The following table gathers 7 crystals that contain oxygen, together with their density of states near the Fermi level and Fermi velocity as calculated at the r2SCAN level in GPAW. Before these calculations, all structures were relaxed with a different method, PBEsol. Unlike the other columns, the mean atomic mass was not calculated but simply follows from the formula of each crystal.

| crystal | structure | mean atomic mass (u) | DOS within 0.2 eV of the Fermi level (states/eV per atom) | mean Fermi velocity (×10⁵ m/s) |
|---|---|---|---|---|
| AlCuO2 | R3m | 31 | 0.35 | 1.137 |
| CuO | wurtzite | 40 | 1.08 | 2.388 |
| GaCuO2 | P-6m2 | 41 | 0.57 | 2.536 |
| MnO | rock salt | 35 | 0.24 | 2.985 |
| CuAuO2 | R-3m | 73 | 0.46 | 3.476 |
| SrFeO2 | P4/mmm | 44 | 0.30 | 3.718 |
| CuO | rock salt | 40 | 0.71 | 4.737 |

The density of states near the Fermi level is highest for CuO (wurtzite), at 1.08 states/eV per atom, and lowest for MnO, at 0.24 states/eV per atom. Knowing the density of states near the Fermi level of a crystal here tells you little about its mean atomic mass, since the two show no clear connection.